### Minimum direct gap and lattice parameter a for a set of crystals with the wurtzite structure

We calculated the minimum direct gap and lattice parameter a of 17 crystals with the wurtzite structure. The method was SCAN, and the program was GPAW.

```
crystal  minimum direct gap (eV)   a (Å)
BN                         8.997  2.5387
BeO                        8.391  2.7026
AlN                        4.936  3.1066
SiC                        4.466  3.0785
MgO                        4.204  3.2877
MgTe                       3.101  4.5701
BP                         3.063  3.1843
AlP                        2.923  3.8605
GaN                        2.234  3.2146
AlAs                       2.234  4.0026
AgI                        1.710  4.6403
GaP                        1.699  3.8596
CdS                        1.542  4.1475
SnC                        1.120  3.5568
CdTe                       1.047  4.5982
InP                        1.045  4.1526
CdSe                       1.003  4.3221
```

Crystals with a larger minimum direct gap mostly have a smaller lattice parameter a. There are exceptions. SnC and MgTe are a counterexample. With 3.101 eV against 1.120 eV, MgTe has the larger minimum direct gap. But its lattice parameter a is larger: 4.5701 Å, against 3.5568 Å for SnC.